We look at the densities of states near the Fermi level of 17 crystals of space group R3m. The numbers are calculated, not measured. The method is WC, and the program is Quantum ESPRESSO. These calculations use structures that were relaxed with PBE. Note the difference in origin: the mean atomic mass is set by the formula, while the other values are calculated.

```
crystal     DOS within 0.2 eV of the Fermi level (states/eV per atom)  mean atomic mass (u)
La2CoNi                                                         1.198                  98.9
Fe3CoN                                                          1.168                  48.1
Ga3CoN                                                          0.658                  56.4
TaVMoC2                                                         0.650                  70.4
MgZn2Cu2O5                                                      0.615                  36.2
HfVCN                                                           0.462                  63.9
TiVMoC2                                                         0.417                  43.8
ZrMoCN                                                          0.382                  53.3
ZrNbCN                                                          0.345                  52.5
HfTiCN                                                          0.307                  63.1
BaHfBiAs                                                        0.294                 149.9
BaHfBiSb                                                        0.245                 161.6
ZrHfCN                                                          0.243                  73.9
HfTi3WC5                                                        0.240                  56.6
In2CO                                                           0.211                  64.4
Ga2CO                                                           0.133                  41.9
GaInAsN                                                         0.113                  68.4
```

The highest density of states near the Fermi level in the table is that of La2CoNi. The lowest is that of GaInAsN. For these crystals, the density of states near the Fermi level and the mean atomic mass appear unrelated. Compare BaHfBiSb with ZrHfCN. The density of states near the Fermi level is almost equal, 0.245 states/eV per atom against 0.243 states/eV per atom. The mean atomic mass, however, is 161.6 u against 73.9 u. The 3 crystals that contain cobalt have a mean density of states near the Fermi level of 1.008 states/eV per atom. The others have a mean of 0.333 states/eV per atom. Not every crystal in this list is known to be makeable. Calculations of this kind do not settle that. A few exist only on paper.